Band gap and density for a set of crystals of space group R3m

Calculations with r2SCAN in VASP gave the band gap and density of 11 crystals of space group R3m, which are collected in this table.

| crystal | band gap (eV) | density (g/cm³) |
|---|---|---|
| TiBiO3 | 0.000 | 7.971 |
| Sr2HgPt | 0.000 | 6.493 |
| Ga2In2AsN3 | 0.000 | 6.160 |
| GaBSb2 | 0.000 | 5.756 |
| In4BiSbP2 | 0.000 | 5.705 |
| Ga5Sb2As3 | 0.000 | 5.378 |
| Sn4Te3S5 | 0.000 | 5.054 |
| Si2GeSn2 | 0.000 | 4.596 |
| AlIn4P4N | 0.000 | 4.592 |
| Mg2TeSe | 2.366 | 3.556 |
| Li2HN | 3.327 | 1.467 |

In most cases, a higher density went with a smaller band gap. Of the crystals in the table, TiBiO3 had the highest density, at 7.971 g/cm³, and Li2HN the lowest, at 1.467 g/cm³.